## A table of band gaps for crystals of space group P2/m

Collected here are the band gaps of 6 crystals of space group P2/m, as obtained from PBE+D3 calculations in GPAW. Before these calculations, all structures were relaxed with PBE+D3(BJ). The mean atomic mass follows from the chemical formula alone and is not a result of the calculations.

| crystal | mean atomic mass (u) | band gap (eV) |
|---|---|---|
| In2SeS | 85 | 0.517 |
| SnSeS | 77 | 0.728 |
| GeSeS | 61 | 0.000 |
| GeSnS4 | 53 | 0.825 |
| CaMgCl4 | 34 | 4.930 |
| MgZnH4O4 | 16 | 3.153 |

At one end of the range lies CaMgCl4, with a band gap of 4.930 eV. At the other lies GeSeS, with 0.000 eV. In most cases, a crystal with a higher mean atomic mass has a smaller band gap. For In2SeS and GeSeS the tendency does not hold. With 85 u, the mean atomic mass of In2SeS is higher than the 61 u of GeSeS, yet its band gap, 0.517 eV, is larger than 0.000 eV. The 3 crystals that contain selenium have a mean band gap of 0.415 eV, the others one of 2.969 eV.